# Computed effective electron mass and minimum direct gap of crystals that contain hafnium

Here we list effective electron mass and minimum direct gap for 10 crystals that contain hafnium. The calculations used r2SCAN and were run in VASP. Mean atomic mass comes from the chemical formula, not from the calculations.

| crystal | structure | electron mass (mₑ) | mean atomic mass (u) | minimum direct gap (eV) |
|---|---|---|---|---|
| HfSiSn2O8 | P2 | 0.35 | 48 | 3.281 |
| HfZnAl2N4 | Pm | 0.33 | 44 | 2.961 |
| SrHf2SnO6 | P4/mmm | 0.85 | 66 | 3.475 |
| BaNaHfNbO6 | F-43m | 0.53 | 53 | 2.930 |
| HfO2 | rutile | 0.76 | 70 | 4.469 |
| BaCaHf2O6 | Pmm2 | 0.62 | 63 | 4.505 |
| Sr3Hf2O7 | I4/mmm | 0.52 | 61 | 4.457 |
| CaHf2O5 | Cmcm | 0.80 | 60 | 5.387 |
| CaHfO3 | cubic perovskite | 0.51 | 53 | 4.646 |
| HfS2 | Pca2_1 | 0.83 | 81 | 1.769 |

The largest effective electron mass belongs to SrHf2SnO6 (0.85 mₑ). The smallest effective electron mass belongs to HfZnAl2N4 (0.33 mₑ). Crystals with a larger effective electron mass mostly have a higher mean atomic mass as well. There are exceptions. The trend does not hold for CaHf2O5 and BaCaHf2O6. Effective electron mass: 0.80 mₑ for CaHf2O5, 0.62 mₑ for BaCaHf2O6. Mean atomic mass: 60 u for CaHf2O5, 63 u for BaCaHf2O6. So CaHf2O5 has the larger effective electron mass, but its mean atomic mass is lower.